Using PET-OMAD-S in UPET, we calculated the volume per atom, formation energy and density of 10 crystals that contain sodium, and the results are collected in the table below. The figure for mean atomic mass is no product of the calculations: the formula fixes it.

```
crystal,structure,volume per atom (Å³),mean atomic mass (u),formation energy (eV/atom),density (g/cm³)
NaIn3,Cu3Au type,24.62,92,-0.11,6.195
Na2AgSn,F-43m,21.54,68,-0.14,5.252
Na6ZnSn2,C2/m,27.76,49,-0.17,2.929
NaAuPb,Fmmm,24.18,142,-0.22,9.778
Ba6NaLiN2,P-6m2,39.75,88,-0.31,3.684
K2NaSb,P6_3mc,37.90,56,-0.38,2.442
NaLiAs2Se4,Cm,22.42,62,-0.51,4.588
NaLiAg6I8,F-43m,34.61,106,-0.55,5.075
Na5Li3Te4,P-43m,28.54,54,-0.91,3.132
CsNaICl,P4/mmm,42.46,80,-1.55,3.111
```

A higher mean atomic mass tends to go with a higher density in this table. One pair that breaks the pattern is Ba6NaLiN2 and Na2AgSn. Although Ba6NaLiN2 has a higher mean atomic mass (88 u, compared with 68 u for Na2AgSn), its density is lower (3.684 g/cm³, compared with 5.252 g/cm³). The volume per atom explains why Ba6NaLiN2 falls behind Na2AgSn on density despite its heavier atoms. At 39.75 Å³ against 21.54 Å³, the extra room more than offsets the extra mass. Of all the crystals here, NaAuPb has the highest density, at 9.778 g/cm³, and K2NaSb the lowest density, at 2.442 g/cm³.